Below are formation energy and lattice parameter a for 14 crystals of space group Pm-3m. They come from calculations with MS2, carried out in VASP.

\begin{tabular}{lrr}
\hline
crystal & formation energy (eV/atom) & a (Å) \\
\hline
Hg3PbTe4 & -0.11 & 6.113 \\
Zr3HfN4 & -1.87 & 4.555 \\
Ta3WC4 & -0.34 & 4.423 \\
Zr4C3N & -1.21 & 4.666 \\
TiNb3H8 & -0.35 & 4.500 \\
Y3ScO & -1.18 & 4.861 \\
Ge4TeS3 & -0.08 & 5.550 \\
Ti3NbH8 & -0.49 & 4.438 \\
YRh3C & -0.44 & 4.144 \\
Ta3VC4 & -0.51 & 4.391 \\
Ta3MoC4 & -0.38 & 4.426 \\
Y3InO & -1.55 & 4.755 \\
HgPb3Te4 & -0.26 & 6.343 \\
Y3GaO & -1.50 & 4.671 \\
\hline
\end{tabular}

In this table I see no clear relation between formation energy and lattice parameter a. Averaged over the 3 crystals that contain oxygen, the formation energy is −1.41 eV/atom. For the rest it is −0.55 eV/atom.